**Overview of maximum zone-centre phonon frequency without LO shift, lattice parameter c and density in crystals of space group R-3c that contain sulfur**

For 6 crystals of space group R-3c that contain sulfur, the table gives the maximum zone-centre phonon frequency without LO shift, lattice parameter c and density calculated with PBE in VASP 6.6.1. No calculation is involved in the mean atomic mass, which is taken from the formula.

```
crystal,"max. phonon at Γ, no LO shift (cm⁻¹)",c (Å),density (g/cm³),mean atomic mass (u)
SO3,703.10,11.48,4.1,20.01
Al2S3,394.34,16.45,2.8,30.03
Ga2S3,345.89,16.82,4.2,47.13
Rh2S3,409.26,15.87,6.1,60.40
LiBiS3,379.09,15.36,4.5,62.42
In2S3,320.19,17.88,4.7,65.16
```

The highest density in the table belongs to Rh2S3 (6.1 g/cm³), the lowest to Al2S3 (2.8 g/cm³). As a rule, a higher density goes with a higher mean atomic mass in this table, though not in every case. Compared with Al2S3, SO3 has the higher density (4.1 g/cm³ against 2.8 g/cm³), yet its mean atomic mass, at 20.01 u against 30.03 u, is lower. The lower density of Al2S3 compared with SO3, despite its heavier atoms, follows from its larger volume per atom: 17.521 Å³ for Al2S3 and 8.098 Å³ for SO3. Density being mean atomic mass over volume per atom, the extra room outweighs the extra mass. The series Al2S3 2.8 g/cm³, Ga2S3 4.2 g/cm³, In2S3 4.7 g/cm³ changes one element down a group, and each step raises the density.